# A look at minimum direct gap, density, mean nearest-neighbour distance and effective electron mass in crystals that contain vanadium

The table below gathers 10 crystals that contain vanadium and gives their minimum direct gap, density, mean nearest-neighbour distance and effective electron mass, all calculated with r2SCAN in VASP 6.6.1.

```json
[
  {"crystal": "VCoSi", "structure": "half-Heusler", "minimum direct gap (eV)": 1.352, "density (g/cm³)": 5.877, "mean nearest-neighbour distance (Å)": 2.3307, "electron mass (mₑ)": 0.382},
  {"crystal": "TaVO5", "structure": "Pnma", "minimum direct gap (eV)": 2.526, "density (g/cm³)": 4.477, "mean nearest-neighbour distance (Å)": 1.7621, "electron mass (mₑ)": 0.726},
  {"crystal": "VInO4", "structure": "I4_1/a", "minimum direct gap (eV)": 2.108, "density (g/cm³)": 5.781, "mean nearest-neighbour distance (Å)": 1.8160, "electron mass (mₑ)": 1.151},
  {"crystal": "BiVO4", "structure": "I4_1/amd", "minimum direct gap (eV)": 2.848, "density (g/cm³)": 6.240, "mean nearest-neighbour distance (Å)": 1.8295, "electron mass (mₑ)": 1.309},
  {"crystal": "V2Cd2O7", "structure": "C2/m", "minimum direct gap (eV)": 3.036, "density (g/cm³)": 4.669, "mean nearest-neighbour distance (Å)": 1.8080, "electron mass (mₑ)": 1.530},
  {"crystal": "Ba2VInO6", "structure": "Fm-3m", "minimum direct gap (eV)": 2.065, "density (g/cm³)": 6.647, "mean nearest-neighbour distance (Å)": 2.1177, "electron mass (mₑ)": 2.237},
  {"crystal": "V2GaBiO8", "structure": "P-1", "minimum direct gap (eV)": 2.177, "density (g/cm³)": 6.016, "mean nearest-neighbour distance (Å)": 1.8143, "electron mass (mₑ)": 2.309},
  {"crystal": "Ta3VO10", "structure": "Pm", "minimum direct gap (eV)": 1.870, "density (g/cm³)": 6.665, "mean nearest-neighbour distance (Å)": 1.8476, "electron mass (mₑ)": 2.551},
  {"crystal": "VBO4", "structure": "I-4", "minimum direct gap (eV)": 3.268, "density (g/cm³)": 2.465, "mean nearest-neighbour distance (Å)": 1.5030, "electron mass (mₑ)": 2.722},
  {"crystal": "MgVSbO6", "structure": "Cm", "minimum direct gap (eV)": 2.137, "density (g/cm³)": 4.651, "mean nearest-neighbour distance (Å)": 1.8390, "electron mass (mₑ)": 3.395}
]
```

At one end of the range stands VCoSi, whose mean nearest-neighbour distance of 2.3307 Å is the largest here. At the other end is VBO4, with 1.5030 Å. In most cases, the crystals with the larger mean nearest-neighbour distance turn out to be the ones with the smaller minimum direct gap. The comparison between BiVO4 and V2GaBiO8 breaks the pattern. The mean nearest-neighbour distance is 1.8295 Å for BiVO4 and 1.8143 Å for V2GaBiO8, but the minimum direct gap of BiVO4, 2.848 eV, is larger than the 2.177 eV found for V2GaBiO8. VInO4 and V2Cd2O7 are almost identical in mean nearest-neighbour distance, at 1.8160 Å and 1.8080 Å, yet their minimum direct gap differs clearly: 2.108 eV against 3.036 eV. It is worth keeping in mind that such calculations do not reveal whether every one of these crystals can be synthesised. Some are known only as theoretical structures.